Table of calculated lattice parameter c and transverse speed of sound: crystals of the WC type

For 18 crystals of the WC type, the lattice parameter c and transverse speed of sound were calculated with PBEsol, using VASP. The results are given in the table below.

| crystal | c (Å) | transverse speed of sound (km/s) |
|---|---|---|
| PbTe | 4.146 | 1.20 |
| YNb | 5.234 | 1.78 |
| CdPt | 4.572 | 1.84 |
| ZnAg | 4.346 | 1.95 |
| AuRu | 4.596 | 1.98 |
| GaP | 3.116 | 2.49 |
| HfSe | 3.592 | 2.73 |
| WGe | 3.583 | 2.82 |
| MoSb | 3.581 | 2.91 |
| WSi | 3.503 | 3.13 |
| ZrSe | 3.602 | 3.32 |
| RuMo | 4.402 | 3.38 |
| CoRh | 4.135 | 3.40 |
| NbAs | 3.472 | 3.63 |
| ZrS | 3.428 | 4.00 |
| WC | 2.831 | 4.33 |
| TiS | 3.187 | 4.92 |
| MoC | 2.807 | 5.42 |

At the upper end of the transverse speed of sound values is MoC, with 5.42 km/s. At the lower end is PbTe, with 1.20 km/s. The transverse speed of sound and the lattice parameter c mostly move in opposite directions. A crystal with a higher transverse speed of sound usually has a smaller lattice parameter c. Compare CoRh and GaP: the transverse speed of sound is higher for CoRh (3.40 km/s as opposed to 2.49 km/s), yet the lattice parameter c of CoRh is larger, at 4.135 Å against 3.116 Å. A further exception appears for RuMo and HfSe. Although the transverse speed of sound of RuMo (3.38 km/s) is higher than that of HfSe (2.73 km/s), the lattice parameter c of RuMo, 4.402 Å, is larger than the 3.592 Å found for HfSe. The series WC 4.33 km/s, WSi 3.13 km/s, WGe 2.82 km/s differs only in one element, taken further down the same group each time. Along it, the transverse speed of sound decreases steadily. Taking the 3 crystals that contain molybdenum as one group, their mean transverse speed of sound is 3.90 km/s. The remaining crystals have a mean of 2.90 km/s.